**Table of Fermi velocity, formation energy, mean nearest-neighbour distance and density of states near the Fermi level for crystals that contain carbon**

Below are 8 crystals that contain carbon. We calculated their Fermi velocity, formation energy, mean nearest-neighbour distance and density of states near the Fermi level with PBE, using the unnamed code.

```
crystal     structure  mean Fermi velocity (×10⁵ m/s)  formation energy (eV/atom)  mean nearest-neighbour distance (Å)  DOS within 0.2 eV of the Fermi level (states/eV per atom)
HfNbCN           P3m1                            2.93                       −0.70                                2.278                                                        0.7
TaCrC2         P4/mmm                            3.35                       −0.22                                2.168                                                        0.5
Nb2CN            Pmm2                            3.61                       −0.70                                2.244                                                        0.6
TaVC2            R-3m                            4.84                       −0.55                                2.149                                                        0.4
NiSiC    half-Heusler                            4.91                        0.85                                2.192                                                        0.3
NiSnC    half-Heusler                            5.14                        1.23                                2.420                                                        0.5
TiNbC2         P4/mmm                            6.18                       −0.79                                2.200                                                        0.3
HfNbC2         P4/mmm                            6.99                       −0.80                                2.277                                                        0.3
```

Compare the Fermi velocity and density of states near the Fermi level columns. Mostly, where the Fermi velocity is higher, the density of states near the Fermi level is lower. Not all crystals follow it. NiSnC has a higher Fermi velocity than TaVC2, 5.14 ×10⁵ m/s versus 4.84 ×10⁵ m/s. Its density of states near the Fermi level, however, is higher: 0.5 states/eV per atom versus 0.4 states/eV per atom.